This table contains calculated minimum direct gaps for 12 crystals that contain copper. Method: mBJ. Program: VASP 6.6.1. Structures: relaxed with PBE prior to the calculations reported here. Unlike the other quantities, the mean atomic mass requires no calculation beyond the formula. Calculations of this kind do not show whether all of these crystals can be made. Some exist only on paper.

| crystal | structure | minimum direct gap (eV) | mean atomic mass (u) |
|---|---|---|---|
| ZnCu2GeSe4 | I-42m | 0.258 | 73 |
| InCuSe2 | I-42d | 0.299 | 84 |
| CuInS2 | I-42d | 0.534 | 61 |
| GaInCu2Se4 | I-4 | 0.541 | 78 |
| InCu7O4 | C2/m | 0.786 | 52 |
| GaCuTeSe | Cc | 0.827 | 85 |
| AlGa2Cu3O6 | C2/m | 1.460 | 38 |
| CsCuF2 | R-3m | 1.467 | 59 |
| ScInCu2O4 | P2/m | 1.541 | 44 |
| GaInCu2O4 | P-3m1 | 1.688 | 47 |
| GaCuO2 | P6_3/mmc | 2.297 | 41 |
| Na2CuAgO4 | Amm2 | 2.310 | 35 |

Crystals with a higher mean atomic mass tend to have a smaller minimum direct gap. Against the trend, GaCuTeSe, although its mean atomic mass (85 u) is higher than that of ZnCu2GeSe4 (73 u), has a minimum direct gap of 0.827 eV, which is larger than the 0.258 eV of ZnCu2GeSe4.